## Overview of outward shift of the neighbours, defect formation energy and density of states near the Fermi level in carbon vacancies in crystals that contain carbon

For this table we calculated the outward shift of the neighbours, defect formation energy and density of states near the Fermi level of 10 carbon vacancies in crystals that contain carbon, using PBE as implemented in the unnamed code.

| crystal | crystal structure | defect | mean outward shift of neighbours (Å) | defect formation energy (eV) | DOS within 0.4 eV of the Fermi level (states/eV per atom) |
|---|---|---|---|---|---|
| Hf2Ta3Nb3C8 | Cm | C vacancy (site 5 of 8), cell of 31 atoms | 0.07 | 0.91 | 0.317 |
| Re2C | P6_3/mmc | C vacancy, cell of 23 atoms | 0.00 | 1.71 | 0.388 |
| Zr2NbMoC4 | C2/m | C vacancy (next to 2 Mo, 1 Nb and 3 Zr), cell of 31 atoms | 0.12 | -0.11 | 0.352 |
| Ti8C5 | R-3m | C vacancy (site 1 of 3), cell of 25 atoms | 0.06 | 0.76 | 0.636 |
| TaNb3C3 | R3m | C vacancy (site 1 of 3), +1.5% biaxial strain in the (0001) plane, cell of 27 atoms | 0.04 | 1.80 | 0.483 |
| Si3Ge3Sn2C2 | P1 | C vacancy (next to 1 Si), cell of 29 atoms | -0.16 | -0.69 | 0.202 |
| GeC | Imm2 | C vacancy (site 1 of 3), cell of 29 atoms | 0.21 | 1.00 | 0.256 |
| TaNbCN | Pmm2 | C vacancy (next to 2 Nb and 4 Ta), cell of 31 atoms | 0.04 | 1.66 | 0.466 |
| ZrHf3C4 | Pmmm | C vacancy (site 1 of 3), cell of 31 atoms | 0.08 | 1.25 | 0.198 |
| La2C3 | I-43d | C vacancy, cell of 39 atoms | -0.24 | 0.53 | 0.570 |

Of all entries, the C vacancy in Si3Ge3Sn2C2 has the lowest defect formation energy and the C vacancy in TaNb3C3 the highest, at -0.69 eV and 1.80 eV respectively. We see no clear connection between density of states near the Fermi level and defect formation energy across these crystals. Averaged over the 3 crystals that contain tantalum, the defect formation energy is 1.46 eV. For the remaining crystals it is 0.64 eV. All defects here carry no charge. Their energies refer to atoms exchanged with the pure elements.